### Computed values of density and lattice parameter a for crystals of space group P-4m2

I used VASP 6.6.1 with SG4 to calculate the density and lattice parameter a for 15 crystals of space group P-4m2. The table gives the values I obtained. I did not calculate the mean atomic mass, since it can be worked out from the chemical formula alone.

<table>
<tr><th>crystal</th><th>density (g/cm³)</th><th>mean atomic mass (u)</th><th>a (Å)</th></tr>
<tr><td>Ga3CuP2S2</td><td>4.33</td><td>49.8</td><td>3.78</td></tr>
<tr><td>AlAgS2</td><td>4.02</td><td>49.7</td><td>3.72</td></tr>
<tr><td>AlAgSe2</td><td>5.07</td><td>73.2</td><td>3.93</td></tr>
<tr><td>B2AsN</td><td>4.90</td><td>27.6</td><td>2.96</td></tr>
<tr><td>Hg2SeS</td><td>7.82</td><td>128.1</td><td>4.25</td></tr>
<tr><td>In3CuSb2Se2</td><td>5.80</td><td>101.2</td><td>4.43</td></tr>
<tr><td>Ga3CuP2Te2</td><td>5.30</td><td>73.7</td><td>4.01</td></tr>
<tr><td>Ga3CuP2Se2</td><td>4.94</td><td>61.6</td><td>3.87</td></tr>
<tr><td>Ti2Al2Cu2PtIr</td><td>9.89</td><td>83.0</td><td>4.29</td></tr>
<tr><td>In3CuSb2S2</td><td>5.52</td><td>89.5</td><td>4.37</td></tr>
<tr><td>In3AgP2Se2</td><td>5.31</td><td>84.0</td><td>4.17</td></tr>
<tr><td>Ti2Al2NiCu2Pt</td><td>8.18</td><td>66.3</td><td>4.21</td></tr>
<tr><td>In3CuSb2Te2</td><td>5.88</td><td>113.3</td><td>4.52</td></tr>
<tr><td>AlAgTe2</td><td>5.43</td><td>97.5</td><td>4.30</td></tr>
<tr><td>In3AgSb2Se2</td><td>5.75</td><td>106.7</td><td>4.48</td></tr>
</table>

There is a rough trend in the table. The crystals with a higher mean atomic mass usually also have a larger lattice parameter a. I noticed at least one case that does not fit. With 128.1 u, the mean atomic mass of Hg2SeS is higher than the 101.2 u of In3CuSb2Se2, but the lattice parameter a of Hg2SeS is smaller, at 4.25 Å against 4.43 Å. Likewise, Ga3CuP2Te2 has a higher mean atomic mass than Ti2Al2NiCu2Pt (73.7 u and 66.3 u), while the lattice parameter a I calculated for Ga3CuP2Te2, 4.01 Å, is smaller than the 4.21 Å I got for Ti2Al2NiCu2Pt. I split the table into the 4 crystals that contain antimony and the rest. The first group has a mean lattice parameter a of 4.45 Å, the second one of 3.95 Å.